The table lists the density, band gap and effective electron mass of 8 crystals of space group I-4m2, as calculated with PBE in VASP.

```
crystal      density (g/cm³)  band gap (eV)  electron mass (mₑ)
La2Zr3ZnO10             5.57           2.66                0.62
MgCd4TeS4               4.45           0.62                0.12
Ga3In2P5                4.29           0.92                0.07
ZrSi2SnO8               4.89           2.57                0.43
RbMg2AsS                2.57           0.85                0.16
HfSi2SnO8               6.06           2.65                0.41
YTi2TaO8                5.39           2.69                1.07
CsRb2KI2Br2             3.18           3.81                0.38
```

For YTi2TaO8 an effective electron mass of 1.07 mₑ was obtained, the largest in the set, and for Ga3In2P5 one of 0.07 mₑ, the smallest. Crystals with a larger effective electron mass tend to have a larger band gap as well. One exception is given by La2Zr3ZnO10, whose effective electron mass (0.62 mₑ) is larger than that of CsRb2KI2Br2 (0.38 mₑ) while its band gap (2.66 eV) is smaller than that of CsRb2KI2Br2 (3.81 eV).